Results for point defects in crystals that contain silicon: change in volume per atom, distance to the site's neighbours and substitution energy

Listed below are the change in volume per atom, distance to the site's neighbours and substitution energy of 7 point defects in crystals that contain silicon, as calculated with MACE-MPA-0 using MACE 0.3.16.

```
crystal    crystal structure                      defect  change in volume (%)  mean distance to neighbours (Å)  substitution energy (eV)
Si3GeC2                I-4m2   N-doped, cell of 30 atoms                  -0.2                             1.95                      -0.5
TiTaSi4                 C2/m  Ge-doped, cell of 36 atoms                   0.4                             2.63                       0.4
SnSiO4               P-42_1m  Nb-doped, cell of 24 atoms                   0.7                             2.03                      -2.2
Si14GeSn               P-42m  Sb-doped, cell of 32 atoms                   1.6                             2.61                       0.4
AlCuSiSe4               Ama2  Ag-doped, cell of 42 atoms                   1.6                             2.60                       0.5
ZnSiO3                   R32  Ga-doped, cell of 40 atoms                   1.7                             2.00                       2.4
Si3SnO8                 Pmmm  Sb-doped, cell of 36 atoms                   5.1                             1.98                       5.0
```

The substitution energies and changes in volume per atom in the table are broadly correlated: crystals with a higher substitution energy mostly show a larger change in volume per atom. Counter to this tendency, the change in volume per atom of N-doped Si3GeC2 (-0.2 %) is smaller than that of Nb-doped SnSiO4 (0.7 %), even though the substitution energy of N-doped Si3GeC2 is higher (-0.5 eV vs -2.2 eV). The mean change in volume per atom amounts to 2.5 % for the 3 crystals that contain oxygen and to 0.9 % for all other crystals in the table. With 5.1 %, Sb-doped Si3SnO8 has the largest change in volume per atom of all crystals in the table, whereas the change in volume per atom of N-doped Si3GeC2 is smallest, at -0.2 %.

Neutral defects were assumed throughout. The energies correspond to atoms being exchanged with the pure elements.